**Data for crystals of space group R3 that contain oxygen: band gaps**

The table below lists the band gaps of 11 crystals of space group R3 that contain oxygen, as I calculated them with WC in Quantum ESPRESSO. The structures used here were relaxed beforehand with PBE. Unlike the other columns, the mean atomic mass comes from the formula, not from the calculations.

| crystal | band gap (eV) | mean atomic mass (u) |
|---|---|---|
| MgTi2GeO6 | 1.7 | 29 |
| Ga2InBiO6 | 1.8 | 56 |
| LaScAlBiO6 | 2.7 | 52 |
| Li2NbBiO6 | 1.5 | 41 |
| YScAlBiO6 | 2.6 | 47 |
| ScIn3O6 | 1.9 | 49 |
| AlGa2InO6 | 2.3 | 38 |
| LaFeBi2O6 | 1.3 | 71 |
| ScGa2InO6 | 2.5 | 40 |
| LuScAlBiO6 | 2.6 | 55 |
| TaV2MoO6 | 0.0 | 47 |

The band gap ranges from 0.0 eV for TaV2MoO6 to 2.7 eV for LaScAlBiO6. I see no clear relation between the band gap and the mean atomic mass in this table.